The density of states near the Fermi level and degree of spin polarisation near the Fermi level of crystals of four elements

Calculations with PBEsol in VASP have given us the density of states near the Fermi level and degree of spin polarisation near the Fermi level of 10 crystals of four elements, which are set out in the table below. No calculation stands behind the mean atomic mass, which we obtained from the formula of each crystal.

| crystal | mean atomic mass (u) | DOS within 0.2 eV of the Fermi level (states/eV per atom) | degree of spin polarisation (%) |
|---|---|---|---|
| GdFePO (P4/nmm) | 65.0 | 0.412 | 2 |
| Ba2HfRuO6 (P4/mmm) | 65.0 | 0.417 | 9 |
| SrFeNO2 (P4/mmm) | 37.9 | 0.436 | 14 |
| Ti4FeNiIr2 (R-3m) | 86.3 | 0.814 | 19 |
| MnGa2GeO6 (P-6m2) | 36.3 | 0.153 | 25 |
| NbVCo3Cu3 (P-4m2) | 63.9 | 1.034 | 33 |
| MnFe5Co2Ni2 (P4/mmm) | 56.9 | 1.233 | 43 |
| TiV2RuO6 (R3) | 34.7 | 0.482 | 72 |
| LaFe2RuO6 (R3) | 44.8 | 0.520 | 75 |
| Rb2LiMnF6 (Fm-3m) | 34.7 | 0.453 | 100 |

The degree of spin polarisation near the Fermi level ranges from 2 % for GdFePO up to 100 % for Rb2LiMnF6. The table suggests that a higher mean atomic mass goes, more often than not, with a lower degree of spin polarisation near the Fermi level. The comparison between NbVCo3Cu3 and SrFeNO2 runs the other way. Although the mean atomic mass of NbVCo3Cu3 is higher, at 63.9 u against 37.9 u, its degree of spin polarisation near the Fermi level is higher, at 33 % against 14 %.